Refractive indices at 589 nm with excitons across crystals that contain oxygen

Using VASP 6.6.1 with HSE06+BSE, the refractive indices at 589 nm with excitons were calculated for 10 crystals that contain oxygen, and the results are collected below. Prior to these calculations, all structures were relaxed using PBEsol. The mean atomic mass column follows from the formulas and is not an outcome of the calculations.

| crystal | mean atomic mass (u) | refractive index at 589 nm, with excitons |
|---|---|---|
| SrHfO3 (R-3c) | 62.8 | 2.069 |
| Ta2O5 (Cmmm) | 63.1 | 2.336 |
| Zn2GeO4 (I-42d) | 38.2 | 1.938 |
| SiO2 (fluorite) | 20.0 | 2.066 |
| Ba2SnO4 (I4/mmm) | 65.3 | 2.111 |
| GeO2 (rutile) | 34.9 | 1.989 |
| Sr2SnO4 (Cmce) | 51.1 | 2.025 |
| KTaO3 (Cmmm) | 53.6 | 2.242 |
| ZrHfO4 (I4_1/a) | 55.6 | 2.274 |
| SrMg2O3 (Immm) | 30.7 | 1.948 |

As a rule, though not without exception, the crystals with a higher mean atomic mass also show a higher refractive index at 589 nm with excitons. Zn2GeO4 and SiO2 run against this tendency. The mean atomic mass of Zn2GeO4 is higher (38.2 u against 20.0 u), yet its refractive index at 589 nm with excitons is lower (1.938 against 2.066).

A mean refractive index at 589 nm with excitons of 2.014 is found for the 3 entries that contain strontium, as against 2.137 for the others. Among the crystals listed, Ta2O5 has the highest refractive index at 589 nm with excitons (2.336) and Zn2GeO4 the lowest (1.938).